## Table of volume per atom and lattice parameter c for crystals of space group P-62m

The volume per atom and lattice parameter c given below were computed for 10 crystals of space group P-62m at the MS2 level, with VASP used for all runs.

| crystal | volume per atom (Å³) | c (Å) |
|---|---|---|
| Lu3Ga5Ni | 17.606 | 4.11 |
| PdIrGe | 14.813 | 3.75 |
| PdPtGe | 15.023 | 3.59 |
| HfMoSi | 16.201 | 3.42 |
| NbMoSi | 15.346 | 3.33 |
| TaMoSi | 15.104 | 3.29 |
| ZrO | 12.801 | 3.19 |
| HfO | 12.168 | 3.15 |
| VO | 9.883 | 2.89 |
| TiO | 10.305 | 2.87 |

Volume per atom and lattice parameter c follow each other loosely: the crystals with a larger volume per atom are mostly those with a larger lattice parameter c. Exceptions exist, such as NbMoSi compared with PdIrGe. The volume per atom of NbMoSi (15.346 Å³) is larger than that of PdIrGe (14.813 Å³), but its lattice parameter c (3.33 Å) is smaller than 3.75 Å. Replacing one element by heavier members of the same group does not shift the lattice parameter c in one direction all the way, as shown by TiO 2.87 Å, ZrO 3.19 Å, HfO 3.15 Å. When only the 4 crystals that contain oxygen are considered, the mean lattice parameter c is 3.02 Å. The rest average 3.58 Å.